For 14 films with (11-20) faces, mean nearest-neighbour distance, band gap, surface energy and density of states near the Fermi level were calculated with PBE using the unnamed plane-wave code. The results are tabulated below.

| crystal | crystal structure | film | mean nearest-neighbour distance (Å) | band gap (eV) | surface energy (J/m²) | DOS within 0.2 eV of the Fermi level (states/eV per atom) |
|---|---|---|---|---|---|---|
| HfVWC3(11-20) | P3m1 | 9.4 Å | 2.0419 | 0.00 | 2.7 | 0.32 |
| CuAu(11-20) | WC type | 7.1 Å | 2.5863 | 0.00 | 1.0 | 0.34 |
| CaSiGe(11-20) | R3m | 7.8 Å | 2.6057 | 0.00 | 0.9 | 0.36 |
| NaCu4Sb2(11-20) | R-3m | 10.7 Å | 2.6350 | 0.00 | 0.6 | 0.40 |
| CuAuSn2(11-20) | P-6m2 | 10.8 Å | 2.6494 | 0.00 | 0.7 | 0.42 |
| NbN(11-20) | WC type | 10.4 Å | 2.1713 | 0.00 | 2.8 | 0.47 |
| NiPtSi(11-20) | P3m1 | 3.9 Å | 2.2878 | 0.00 | 1.6 | 0.61 |
| TaVC2(11-20) | R-3m | 4.6 Å | 2.0798 | 0.00 | 3.3 | 0.62 |
| AlNi(11-20) | R-3m | 6.8 Å | 2.4561 | 0.00 | 1.7 | 0.69 |
| MoP(11-20) | WC type | 14.6 Å | 2.4356 | 0.00 | 2.4 | 0.71 |
| Cu2TeSe(11-20) | P-6m2 | 8.1 Å | 2.4960 | 0.00 | 0.1 | 0.72 |
| HfTaNb2C3(11-20) | R3m | 4.8 Å | 2.1077 | 0.00 | 3.0 | 0.73 |
| SrAl2GaSi(11-20) | P-3m1 | 4.2 Å | 2.6629 | 0.00 | 0.8 | 0.80 |
| FeNi4Pt2(11-20) | R-3m | 4.0 Å | 2.4294 | 0.00 | 2.0 | 1.49 |

Where the mean nearest-neighbour distance is larger, the surface energy is mostly lower. Against this tendency, SrAl2GaSi(11-20) has a larger mean nearest-neighbour distance than Cu2TeSe(11-20) (2.6629 Å against 2.4960 Å) and still a higher surface energy (0.8 J/m² against 0.1 J/m²).